A table of mean nearest-neighbour distance and transverse speed of sound for crystals of two elements

For 16 crystals of two elements, the table gives the mean nearest-neighbour distance and transverse speed of sound. These are calculated values, obtained with PBEsol in the unnamed code.

| crystal | structure | mean nearest-neighbour distance (Å) | transverse speed of sound (km/s) |
|---|---|---|---|
| ThSc3 | Cu3Au type | 3.29 | 2.297 |
| YIn3 | Cu3Au type | 3.23 | 2.012 |
| Al3Ag | I4/mmm | 2.85 | 2.325 |
| NdS | rock salt | 2.84 | 2.540 |
| CoPb2 | I4/mcm | 2.81 | 1.679 |
| Nb8Au | I4/mmm | 2.81 | 2.319 |
| Ta3W | P4/mmm | 2.81 | 2.037 |
| AuPt | P4/mmm | 2.80 | 1.377 |
| Nb2Mo3 | C2/m | 2.73 | 3.154 |
| WMo3 | P4/mmm | 2.72 | 3.259 |
| WMo8 | I4/mmm | 2.71 | 3.386 |
| TiMo | Cmmm | 2.64 | 2.567 |
| Si9Ge5 | R3m | 2.37 | 4.080 |
| ZrO2 | fluorite | 2.19 | 4.197 |
| YC2 | P6/mmm | 1.99 | 4.190 |
| TiO2 | P2_1/c | 1.91 | 4.697 |

Of all the crystals listed, TiO2 has the highest transverse speed of sound (4.697 km/s) and AuPt the lowest (1.377 km/s). In general, crystals with a larger mean nearest-neighbour distance have a lower transverse speed of sound, although the relation is only approximate. Compare Al3Ag and AuPt. The mean nearest-neighbour distance is larger for Al3Ag (2.85 Å against 2.80 Å), but the transverse speed of sound of Al3Ag is higher (2.325 km/s against 1.377 km/s), contrary to the trend.